Computed band gap, effective hole mass and effective electron mass for crystals of four elements

The table lists the calculated band gap, effective hole mass and effective electron mass of 10 crystals of four elements, obtained at the vdW-DF-cx level with VASP 6.6.1. Before these calculations, the crystal structures had been relaxed with r2SCAN.

```
crystal     structure  band gap (eV)  hole mass (mₑ)  electron mass (mₑ)
GaCd2AgSe4      I-42m           0.33           0.129               0.048
AlCd2AgSe4      I-42m           0.74           0.299               0.090
Zn2AlAgTe4      I-42m           1.02           0.216               0.091
Sc3Al2InN6         Cm           1.09           0.583               0.452
YScIn2N4           Cm           1.13           0.565               0.152
Sc3AlIn2N6       C2/m           1.30           0.695               0.480
Ca2AlAgTe4      I-42m           1.57           2.143               0.203
Ba3HfGeO7        I4mm           2.48           5.351               0.604
Ca3HfGeO7        I4mm           3.01           1.323               0.527
SrCa2P2O8        R-3m           5.50           1.934               1.522
```

Broadly, the crystals with the larger band gaps were also those with the larger effective electron masses. Not every pair followed this tendency. YScIn2N4 had the larger band gap (1.13 eV against 1.09 eV for Sc3Al2InN6), yet its effective electron mass was smaller: 0.152 mₑ against 0.452 mₑ. Among the 3 crystals that contain oxygen, the band gap averaged 3.66 eV, against 1.03 eV among the rest.